Minimum direct gap and effective electron mass of crystals of three elements

The minimum direct gap and effective electron mass given here for 11 crystals of three elements came from PBE+D3 calculations run in CP2K 2026.2. Relaxed structures were taken from prior PBEsol calculations.

| crystal | structure | minimum direct gap (eV) | electron mass (mₑ) |
|---|---|---|---|
| Si2P2O | Cmc2_1 | 1.60 | 0.423 |
| AlIn4N5 | C2/m | 0.84 | 0.107 |
| SiGe5N8 | F-43m | 1.98 | 0.363 |
| SiSnC2 | P6_3mc | 2.90 | 0.352 |
| GeTeO4 | Cmmm | 1.65 | 0.862 |
| Cd5SeS4 | R3m | 0.76 | 0.106 |
| BaClF | P4/nmm | 5.39 | 0.545 |
| CaClF | P4/nmm | 5.63 | 0.643 |
| Cd4HgS5 | P6_3mc | 0.67 | 0.093 |
| Al5GaN6 | P31m | 3.79 | 0.293 |
| CaCd2P2 | P-3m1 | 0.95 | 0.110 |

Where the minimum direct gap was larger, the effective electron mass was mostly larger too. Al5GaN6 and Si2P2O did not fit this. The minimum direct gap of Al5GaN6 was larger (3.79 eV against 1.60 eV), but its effective electron mass, 0.293 mₑ, was smaller than the 0.423 mₑ of Si2P2O. The effective electron mass ranged from 0.093 mₑ for Cd4HgS5 to 0.862 mₑ for GeTeO4.